Computed mean nearest-neighbour distance and density across crystals of two elements

This table covers 17 crystals of two elements. Their mean nearest-neighbour distance and density come from LAK calculations run in VASP. The mean atomic mass comes from the chemical formula, not from the calculations.

```
crystal,structure,mean nearest-neighbour distance (Å),density (g/cm³),mean atomic mass (u)
MoB,Cmcm,2.095,8.4,53
ScN,rock salt,2.265,4.2,29
SiGe,wurtzite,2.421,3.8,50
RuSb2,Pnnm,2.692,8.4,115
OsTe2,Pa-3,2.700,10.7,148
PtRu3,Cu3Au type,2.737,14.3,125
WSb2,Pnnm,2.791,9.9,142
TiMo2,cubic Laves,2.800,7.6,80
AgW,CsCl type,2.807,14.2,146
TaAu,P4/nmm,2.869,17.1,189
InPd,CsCl type,2.899,9.8,111
Al2Pb,CdI2 type,2.931,6.3,87
ScTa5,P-62m,2.973,13.1,158
PbBr2,P4_2/mnm,3.066,5.1,122
LiBi,P4/mmm,3.266,7.0,108
BaSe,rock salt,3.368,4.7,108
CsCl,CsCl type,3.580,4.0,84
```

The density ranges from 3.8 g/cm³ for SiGe to 17.1 g/cm³ for TaAu. Crystals with a higher density mostly have a higher mean atomic mass as well. MoB and PbBr2 run against this tendency: MoB has the higher density (8.4 g/cm³ against 5.1 g/cm³), yet its mean atomic mass is lower, 53 u against 122 u. PbBr2 has heavier atoms than MoB yet the lower density. The explanation is its volume per atom of 40.212 Å³, against 10.573 Å³. Density is mean atomic mass divided by volume per atom, so a larger volume can outweigh heavier atoms.